We calculated the Young's modulus and Debye temperature for 8 crystals that contain oxygen, using SevenNet-l3i5 in SevenNet, and collected the results in the table that follows.

```
crystal    structure  Young's modulus (GPa)  elastic Debye temperature (K)
ZnSi2O5         Cmcm                    192                            645
LaLuAl2O6      Fm-3m                    297                            608
K2TaSbO6       Fm-3m                    278                            602
LuYV2O8          I-4                    148                            456
Sc2HfSiO7         Cm                    118                            434
Sr3FeWO7        I4mm                    144                            419
ZnCdGe2O6         R3                    110                            385
LaGaAu2O4       C2/m                     72                            233
```

The Debye temperature and the Young's modulus go the same way on the whole, in that the higher the one, the higher the other, as a rule rather than without fail. An exception is ZnSi2O5: its Debye temperature is higher than that of LaLuAl2O6 (645 K against 608 K), yet its Young's modulus is lower (192 GPa against 297 GPa). Of all the crystals here, the Young's modulus is highest for LaLuAl2O6 (297 GPa) and lowest for LaGaAu2O4 (72 GPa).